### Crystals of space group P2_13 that contain nickel compared by lattice parameter a and density

With MACE-MPA-0 in MACE 0.3.16, we calculate the lattice parameter a and density of 6 crystals of space group P2_13 that contain nickel and list them below. The column of mean atomic mass needs no calculation. We read it off the formula.

| crystal | a (Å) | density (g/cm³) | mean atomic mass (u) |
|---|---|---|---|
| NiSnSe | 6.10 | 7.51 | 85.5 |
| NiSbSe | 6.10 | 7.60 | 86.5 |
| NiSbS | 5.96 | 6.67 | 70.8 |
| NiGe | 4.70 | 8.40 | 65.7 |
| AlNi | 4.61 | 5.80 | 42.8 |
| NiSi | 4.47 | 6.43 | 43.4 |

On the whole, the crystals with the larger lattice parameter a also have the higher mean atomic mass. The tendency fails for AlNi against NiSi: the lattice parameter a of AlNi is larger (4.61 Å versus 4.47 Å), and still its mean atomic mass is lower (42.8 u versus 43.4 u).